### Calculated values of bulk modulus, band gap, Debye temperature and Young's modulus for crystals of space group C2/m that contain oxygen

The following table collects the calculated bulk modulus, band gap, Debye temperature and Young's modulus of 8 crystals of space group C2/m that contain oxygen. The calculations were carried out in the unnamed code at the PBEsol level.

| crystal | bulk modulus (GPa) | band gap (eV) | elastic Debye temperature (K) | Young's modulus (GPa) |
|---|---|---|---|---|
| ZrGeO4 | 141 | 3.6 | 350 | 81.3 |
| HfGeO4 | 150 | 3.4 | 318 | 93.0 |
| Sc2Sn2O7 | 117 | 2.8 | 402 | 106.4 |
| Sc2InCu3O6 | 142 | 1.8 | 398 | 111.6 |
| GeSn3O8 | 197 | 0.9 | 557 | 248.0 |
| NbO2 | 178 | 0.0 | 424 | 128.3 |
| TiV3O8 | 242 | 0.0 | 769 | 294.9 |
| Sr4MnCuO6 | 95 | 0.0 | 408 | 124.5 |

Of the crystals listed, 3 contain germanium. Their mean band gap is 2.6 eV, while that of the others is 0.9 eV. A higher Young's modulus goes, as a rule, with a smaller band gap. The tendency does not hold for GeSn3O8 and Sr4MnCuO6. With a Young's modulus of 248.0 GPa, GeSn3O8 exceeds Sr4MnCuO6 (124.5 GPa), but the band gap of GeSn3O8, 0.9 eV, is larger than that of Sr4MnCuO6, 0.0 eV.